### Calculated volume per atom, bulk modulus and shear modulus of crystals of space group C2/m

The following table holds calculated volume per atom, bulk modulus and shear modulus for 9 crystals of space group C2/m. The calculations used PET-OMat-S and were run in UPET.

\begin{tabular}{lrrr}
\hline
crystal & volume per atom (Å³) & bulk modulus (GPa) & shear modulus (GPa) \\
\hline
SrCaZn4P4 & 20.20 & 63.2 & 41.5 \\
Li3Al2NiO6 & 8.39 & 133.3 & 83.0 \\
HfTa3O8 & 12.19 & 236.3 & 94.5 \\
Sc7InN8 & 11.71 & 188.9 & 135.3 \\
Hf3Nb3C2N4 & 11.55 & 260.2 & 139.5 \\
MnSnSb2O8 & 14.88 & 48.2 & 25.1 \\
HfTa3C4 & 11.50 & 290.7 & 186.8 \\
SrScC4 & 14.61 & 79.8 & 34.0 \\
W6C5 & 11.04 & 348.5 & 172.9 \\
\hline
\end{tabular}

No crystal here exceeds SrCaZn4P4 in volume per atom, and none falls below Li3Al2NiO6. On the whole, a larger volume per atom goes with a lower bulk modulus. Hf3Nb3C2N4 and Li3Al2NiO6 go against this tendency: Hf3Nb3C2N4 has the larger volume per atom of the two (11.55 Å³ against 8.39 Å³), yet its bulk modulus, 260.2 GPa, is higher than that of Li3Al2NiO6, 133.3 GPa.